### Calculated c-axis thermal expansion coefficient at 300 K and volume per atom of crystals of two elements

For 14 crystals of two elements, the c-axis thermal expansion coefficient at 300 K and volume per atom were calculated with PET-OMAD-S in UPET and are given below.

```
crystal,structure,c-axis thermal expansion coefficient at 300 K (×10⁻⁶/K),volume per atom (Å³)
MoC,WC type,5.0,10.166
AlF3,R-3c,2.8,11.189
Ta2C,CdI2 type,4.4,13.586
AlRh,NiAs type,5.4,13.830
MoGe2,I4/mmm,10.9,14.803
VSe,WC type,9.2,14.832
TiGa3,I4/mmm,19.6,15.218
TaAl3,I4/mmm,15.9,15.581
CoSb,NiAs type,15.5,16.261
Ti2Sn,P6_3/mmc,17.2,17.674
BaO,NiAs type,15.5,20.148
LiMg,WC type,35.0,20.880
BaO,P6_3/mmc,17.5,24.386
SrGa2,P6/mmm,22.9,25.020
```

LiMg has the largest c-axis thermal expansion coefficient at 300 K in the table (35.0 ×10⁻⁶/K), and AlF3 has the smallest c-axis thermal expansion coefficient at 300 K (2.8 ×10⁻⁶/K). The volume per atom follows the c-axis thermal expansion coefficient at 300 K in most cases: a larger c-axis thermal expansion coefficient at 300 K, a larger volume per atom. Compare TiGa3 and BaO (NiAs type): c-axis thermal expansion coefficient at 300 K 19.6 ×10⁻⁶/K and 15.5 ×10⁻⁶/K, volume per atom 15.218 Å³ and 20.148 Å³. Despite the larger c-axis thermal expansion coefficient at 300 K, TiGa3 has the smaller volume per atom. Of the entries, 3 contain aluminium. Their mean c-axis thermal expansion coefficient at 300 K is 8.0 ×10⁻⁶/K, compared with 15.7 ×10⁻⁶/K for the remainder. A similar c-axis thermal expansion coefficient at 300 K does not imply a similar volume per atom: Ti2Sn has 17.2 ×10⁻⁶/K and 17.674 Å³, BaO (P6_3/mmc) has 17.5 ×10⁻⁶/K and 24.386 Å³.